Maximum atomic spin moment and density for a set of crystals that contain titanium

For 9 crystals that contain titanium, the maximum atomic spin moment and density were calculated with r2SCAN using VASP. The results are collected in the following table. Unlike the other columns, the mean atomic mass is not obtained from the calculations but from the composition.

| crystal | structure | max. spin moment of an atom (μB) | mean atomic mass (u) | density (g/cm³) |
|---|---|---|---|---|
| Hf2TiVO8 | Imm2 | 0.985 | 49 | 7.16 |
| TiRuPb4O8 | Cmmm | 1.416 | 79 | 9.23 |
| LaMgTiO4 | I4mm | 0.940 | 39 | 5.28 |
| HfTi5Cr2N8 | I4/mmm | 2.729 | 40 | 6.76 |
| HfTi2VO8 | P-4m2 | 1.039 | 38 | 5.29 |
| Ti2MnO4 | spinel | 4.331 | 31 | 4.54 |
| Ti3Se4 | C2/m | 1.175 | 66 | 5.34 |
| La2TiNiO6 | Fm-3m | 1.629 | 48 | 6.71 |
| TiAlO3 | R3c | 0.904 | 25 | 4.29 |

- There is a general tendency for the mean atomic mass to be higher in crystals whose density is higher.
- The tendency does not hold for HfTi5Cr2N8 and Ti3Se4. Although the density of HfTi5Cr2N8 is higher (6.76 g/cm³, compared with 5.34 g/cm³), its mean atomic mass of 40 u is lower than the 66 u of Ti3Se4.
- Ti3Se4 has heavier atoms than HfTi5Cr2N8, yet it is less dense. The reason is the volume per atom, 20.4 Å³ for Ti3Se4 and 9.7 Å³ for HfTi5Cr2N8, which outweighs the difference in mass.
- For HfTi2VO8 and Ti3Se4 the density is 5.29 g/cm³ and 5.34 g/cm³, nearly equal, whereas the mean atomic mass is clearly different, 38 u and 66 u.
- Of the crystals in the table, TiRuPb4O8 has the highest density (9.23 g/cm³) and TiAlO3 the lowest (4.29 g/cm³).